The mean nearest-neighbour distance and density given here for 7 crystals that contain mercury were obtained by calculation, with MACE-MPA-0 as the method and MACE 0.3.16 as the code. The mean atomic mass is not a calculated result. It follows directly from the chemical formula.

\begin{tabular}{lrrrr}
\hline
crystal & structure & mean nearest-neighbour distance (Å) & density (g/cm³) & mean atomic mass (u) \\
\hline
AgHgAsS3 & Cc & 2.378 & 5.60 & 79.9 \\
Zn3HgS4 & P-43m & 2.398 & 5.00 & 65.6 \\
KHgO & C2/m & 2.469 & 5.44 & 85.2 \\
Zn2CdHgSe4 & Pm & 2.543 & 5.84 & 95.0 \\
Hg2TeS & P-4m2 & 2.703 & 7.27 & 140.2 \\
NaCu2AuHg2I8 & F222 & 2.718 & 5.36 & 126.0 \\
Hg2TeSe & Amm2 & 2.787 & 8.72 & 151.9 \\
\hline
\end{tabular}

Across the table, crystals with a higher density mostly have a higher mean atomic mass as well, although the link is not strict. A counterexample appears with AgHgAsS3 and NaCu2AuHg2I8: with 5.60 g/cm³ against 5.36 g/cm³, AgHgAsS3 has the higher density, and still its mean atomic mass is lower, at 79.9 u compared with 126.0 u. That NaCu2AuHg2I8 is less dense than AgHgAsS3 while having the heavier atoms is explained entirely by the space per atom. In NaCu2AuHg2I8 it is 38.99 Å³, in AgHgAsS3 it is 23.70 Å³, and density is the mean atomic mass over the volume per atom. The highest density in this set belongs to Hg2TeSe (8.72 g/cm³), and the lowest density belongs to Zn3HgS4 (5.00 g/cm³). The comparison of KHgO with NaCu2AuHg2I8 shows that nearly equal density (5.44 g/cm³ against 5.36 g/cm³) can come with a clearly different mean atomic mass (85.2 u against 126.0 u).